For 13 films with (100) faces we calculated the ionisation energy, minimum direct gap and surface energy with PBE in VASP, and the table collects the results.

| crystal | crystal structure | film | ionisation energy (eV) | minimum direct gap (eV) | surface energy (J/m²) |
|---|---|---|---|---|---|
| Cs2S3(100) | Cmc2_1 | 11.7 Å | 4.2 | 1.47 | 0.15 |
| AlGa4P5(100) | I-4 | 17.4 Å | 4.6 | 1.35 | 1.12 |
| InCuSe2(100) | Pmn2_1 | 8.3 Å | 4.9 | 0.42 | 0.26 |
| Al2Ga3As3P2(100) | Imm2 | 8.0 Å | 5.3 | 1.23 | 0.68 |
| AlGa2As3(100) | I-4m2 | 4.1 Å | 5.4 | 1.58 | 0.49 |
| TeSe(100) | C2 | 11.0 Å | 5.4 | 0.85 | 0.36 |
| Al2GaP3(100) | I-4m2 | 7.8 Å | 5.6 | 1.79 | 0.83 |
| Ta2O5(100) | Cmmm | 5.8 Å | 6.1 | 2.76 | 0.64 |
| Na3Ag2Cl5(100) | C2/m | 5.7 Å | 6.2 | 2.34 | 0.36 |
| In2O3(100) | C2/m | 6.4 Å | 6.5 | 1.06 | 0.48 |
| NaTaO3(100) | Cmcm | 14.4 Å | 7.2 | 3.71 | 0.27 |
| SnO2(100) | I4/m | 10.8 Å | 7.2 | 1.08 | 0.76 |
| VAlO4(100) | I-4m2 | 5.5 Å | 7.4 | 0.85 | 0.59 |

If you look for a relation between the ionisation energy and the minimum direct gap here, you won't find a clear one.